## Table of maximum atomic spin moment and maximum gap near the Fermi level for point defects in crystals that contain oxygen

For 16 point defects in crystals that contain oxygen, the maximum atomic spin moment and maximum gap near the Fermi level were calculated with PBE, using Quantum ESPRESSO, and are collected in the following table. All structures used here had first been relaxed with PBEsol.

| crystal | crystal structure | defect | max. spin moment of an atom (μB) | max. gap near the Fermi level (eV) |
|---|---|---|---|---|
| CaSO4 | Cmcm | 25% Y | 0.329 | 6.04 |
| Al2O3 | R-3c | Al vacancy, cell of 39 atoms | 0.362 | 5.76 |
| HfO2 | P4_2/nmc | La-doped, cell of 24 atoms | 0.092 | 4.72 |
| LiBO2 | P2_1/c | B vacancy, cell of 31 atoms | 0.637 | 4.35 |
| LiTaO3 | R3c | Zr-doped, cell of 40 atoms | 0.083 | 3.75 |
| Y2TaNbO8 | C2 | H interstitial, cell of 25 atoms | 0.315 | 3.24 |
| NaNbO3 | R-3 | Nb vacancy, cell of 39 atoms | 0.806 | 2.84 |
| Si3GeO8 | P-4 | Sb-doped, cell of 24 atoms | 0.124 | 2.59 |
| ScAuO2 | R-3m | Pb-doped, cell of 28 atoms | 0.070 | 2.30 |
| Na2TaNbO6 | R-3 | Na-on-Ta antisite, cell of 40 atoms | 0.377 | 2.15 |
| Ta2O5 | C2/c | 5% N | 0.526 | 2.12 |
| Li2TaSbO6 | R3 | Sb vacancy, cell of 39 atoms | 0.811 | 1.97 |
| MgZn2O3 | P31m | Ag-doped, cell of 36 atoms | 0.265 | 1.10 |
| NaLiTa2O6 | R3 | Ta vacancy (site 1 of 2), cell of 39 atoms | 0.262 | 1.04 |
| NbGaO4 | Pmc2_1 | Ga vacancy, cell of 23 atoms | 0.389 | 1.01 |
| GaInO3 | R32 | 16.7% N | 0.585 | 0.53 |

Of all crystals listed, the Sb vacancy in Li2TaSbO6 has the largest maximum atomic spin moment, at 0.811 μB, and Pb-doped ScAuO2 the smallest, at 0.070 μB. No clear relation between the maximum atomic spin moment and the maximum gap near the Fermi level can be seen in this table.